Listed below are 11 point defects in crystals that contain aluminium with their substitution energy and density of states near the Fermi level. All values were computed with r2SCAN using GPAW.

```
crystal   crystal structure                      defect  substitution energy (eV)  DOS within 0.4 eV of the Fermi level (states/eV per atom)
TaAl3                  Cmmm  Nb-doped, cell of 36 atoms                     -0.27                                                      0.445
Al6CoNi               P-6m2  Pt-doped, cell of 32 atoms                     -0.85                                                      0.303
TiAl                 P4/mmm  In-doped, cell of 32 atoms                      0.46                                                      0.796
V2AlC              P6_3/mmc  In-doped, cell of 32 atoms                      0.82                                                      0.557
NaAlSi               P4/nmm  Ga-doped, cell of 24 atoms                      0.34                                                      0.123
Al5Mo                P6_322  Pb-doped, cell of 36 atoms                      2.36                                                      0.198
CaAl2           cubic Laves  Ga-doped, cell of 24 atoms                     -0.20                                                      0.468
Al5Ag                  C2/m  Pd-doped, cell of 36 atoms                     -1.73                                                      0.318
Al3Cu2               I4/mmm  Cd-doped, cell of 25 atoms                      0.71                                                      0.321
SrAl4                I4/mmm  Ba-doped, cell of 25 atoms                     -0.02                                                      0.252
Nb4Al2CN              P-3m1  Bi-doped, cell of 32 atoms                      5.72                                                      0.395
```

The substitution energy ranges from -1.73 eV for Pd-doped Al5Ag to 5.72 eV for Bi-doped Nb4Al2CN. The data give no clear trend of density of states near the Fermi level with substitution energy.

The energies refer to neutral defects, with the pure elements as the source and sink of atoms.